**Point defects in crystals that contain molybdenum: change in volume per atom and distance to the site's neighbours**

For 19 point defects in crystals that contain molybdenum I ran PBE+D3(BJ) calculations in VASP. The table shows the resulting change in volume per atom and distance to the site's neighbours.

```
crystal,crystal structure,defect,change in volume (%),mean distance to neighbours (Å)
NbMoS4,P-6m2,25% Bi,8.011,3.001
MoTeSe,Pm,25% Sb,3.284,2.971
W3MoSe6S2,P3m1,16.7% Sb,1.459,2.877
WMoSeS3,P3m1,8.33% Bi,3.957,2.854
MoSeS,P6_3mc,"25% I, +1.5% biaxial strain in the (0001) plane",2.219,2.834
W3MoSeS7,P3m1,"Sb-doped, cell of 48 atoms",0.600,2.777
TiMoTe2Se2,P-6m2,"Br-doped, −0.8% biaxial strain in the (0001) plane, cell of 24 atoms",-0.291,2.622
MoSnSe4,P-6m2,"As-doped, cell of 24 atoms",-2.035,2.596
W2Mo2Se7S,P3m1,"Nb-doped, cell of 36 atoms",0.250,2.565
VMoS4,P-6m2,"In-doped, cell of 24 atoms",4.005,2.546
Mo4Te3Se2S3,P3m1,"Fe-doped, cell of 36 atoms",-0.545,2.524
W2Mo2TeS7,P3m1,"Sc-doped, cell of 36 atoms",1.461,2.522
Mo4TeSe5S2,P3m1,6.67% Cl,-0.400,2.503
TaMoSeS3,P3m1,"Nb-doped, cell of 24 atoms",0.899,2.458
NbW2MoSe8,Imm2,6.25% P,-1.268,2.420
WMo3Te4S4,Pm,12.5% P,-1.149,2.414
WMoTe2Se2,Imm2,25% P,-2.558,2.409
WMoS4,P-6m2,"Re-doped, −1% biaxial strain in the (0001) plane, cell of 24 atoms",-0.410,2.389
MoTeS,P6_3mc,12.5% N,-1.207,2.003
```

Of all the entries, NbMoS4 with 25% Bi comes out with the largest change in volume per atom (8.011 %), while the smallest change in volume per atom belongs to WMoTe2Se2 with 25% P (-2.558 %). In general, the distance to the site's neighbours and the change in volume per atom go up together here. Where the distance to the site's neighbours is larger, the change in volume per atom tends to be larger too.

It doesn't hold for every pair. For As-doped MoSnSe4 I get a distance to the site's neighbours of 2.596 Å and a change in volume per atom of -2.035 %, for Nb-doped TaMoSeS3 a distance to the site's neighbours of 2.458 Å and a change in volume per atom of 0.899 %, so As-doped MoSnSe4 has the larger distance to the site's neighbours but its change in volume per atom is smaller. In-doped VMoS4 and Fe-doped Mo4Te3Se2S3 are a good example that a similar distance to the site's neighbours doesn't mean a similar change in volume per atom. The distance to the site's neighbours values are 2.546 Å and 2.524 Å, the change in volume per atom values 4.005 % and -0.545 %.